# Computed defect formation energy, maximum shift of a host atom and density of states near the Fermi level of point defects in crystals that contain tungsten

We calculate the defect formation energy, maximum shift of a host atom and density of states near the Fermi level of 7 point defects in crystals that contain tungsten with PBE in VASP 6.6.1 and collect the values in the table below.

```
crystal   crystal structure                                                                     defect  defect formation energy (eV)  max. shift of a host atom (Å)  DOS within 0.4 eV of the Fermi level (states/eV per atom)
Al5CuWMo               Cmmm      Cu vacancy, +1.5% biaxial strain in the (110) plane, cell of 31 atoms                           1.5                          0.025                                                      0.212
TaWCN                  Pmm2                                                N vacancy, cell of 31 atoms                           3.9                          0.027                                                      0.236
TaWB2                  R-3m                                                W vacancy, cell of 27 atoms                           4.3                          0.057                                                      0.298
ZrWC                   P3m1                                         Zr-on-W antisite, cell of 27 atoms                          −0.6                          0.065                                                      0.581
WMoN2                  P3m1                                  W vacancy (site 1 of 2), cell of 31 atoms                           0.1                          0.205                                                      0.372
Ti3WSi4                Pmm2  N interstitial, −0.5% biaxial strain in the (001) plane, cell of 33 atoms                          −0.8                          0.216                                                      0.560
W                       bcc                                           C interstitial, cell of 33 atoms                           2.0                          0.354                                                      0.509
```

Crystals with a higher density of states near the Fermi level mostly have a larger maximum shift of a host atom as well. The Zr-on-W antisite in ZrWC breaks the pattern relative to the C interstitial in W. Its density of states near the Fermi level is higher (0.581 states/eV per atom against 0.509 states/eV per atom), and still its maximum shift of a host atom is smaller (0.065 Å against 0.354 Å). Of all entries, the Zr-on-W antisite in ZrWC reaches the highest density of states near the Fermi level (0.581 states/eV per atom), while the Cu vacancy in Al5CuWMo stays at the lowest (0.212 states/eV per atom).